The maximum shift of a host atom and defect formation energy of cadmium interstitials

For 18 cadmium interstitials, the following table gives the maximum shift of a host atom and defect formation energy as calculated with r2SCAN in VASP.

\begin{tabular}{lrrrr}
\hline
crystal & crystal structure & defect & max. shift of a host atom (Å) & defect formation energy (eV) \\
\hline
Cd2SnO4 & Pbam & Cd interstitial, cell of 29 atoms & 0.339 & 4.421 \\
Mg5ZnCdSe7 & Imm2 & Cd interstitial, cell of 29 atoms & 2.985 & 2.614 \\
ZnCdSe2 & R3m & Cd interstitial, cell of 29 atoms & 2.921 & 2.309 \\
ZnCd3S4 & P-43m & Cd interstitial, cell of 33 atoms & 0.207 & 2.773 \\
Al2CdSe4 & I-4 & Cd interstitial, cell of 36 atoms & 0.318 & 3.365 \\
CdSnAs2 & R-3m & Cd interstitial, cell of 29 atoms & 0.455 & 0.781 \\
Cd3HgSeS3 & P3m1 & Cd interstitial, cell of 33 atoms & 2.725 & 0.769 \\
Mg2ZnCdO4 & Pm & Cd interstitial, cell of 33 atoms & 1.715 & 3.249 \\
CdPd5As & P4/mmm & Cd interstitial, cell of 29 atoms & 0.139 & 0.878 \\
CdSe & zinc blende & Cd interstitial, cell of 33 atoms & 0.222 & 3.922 \\
In2CdSe4 & I-4 & Cd interstitial, cell of 36 atoms & 0.296 & 1.637 \\
CdAs2 & I4\_122 & Cd interstitial, cell of 25 atoms & 0.314 & 1.694 \\
CdS & wurtzite & Cd interstitial, cell of 37 atoms & 0.154 & 2.587 \\
Cd5HgSe3S3 & P3m1 & Cd interstitial, cell of 37 atoms & 1.732 & 0.720 \\
Cd2AsP3 & C2 & Cd interstitial, cell of 25 atoms & 0.215 & 1.547 \\
Cd2TeSe & P-4m2 & Cd interstitial, cell of 33 atoms & 0.126 & 2.301 \\
MgCd3Se2S2 & Cmm2 & Cd interstitial, cell of 33 atoms & 0.384 & 2.778 \\
Cd6TeSe3S2 & Pm & Cd interstitial, cell of 25 atoms & 0.202 & 2.593 \\
\hline
\end{tabular}

- The Cd interstitial in Mg5ZnCdSe7 has the largest maximum shift of a host atom in the table, 2.985 Å, and the Cd interstitial in Cd2TeSe has the smallest, 0.126 Å.
- Comparing the defect formation energy with the maximum shift of a host atom, we see no consistent pattern in this table.
- Of the crystals in the table, 4 contain zinc. Their mean maximum shift of a host atom is 1.957 Å, that of the others 0.544 Å.

Defect energies refer to neutral defects, with atoms exchanged with the pure elements.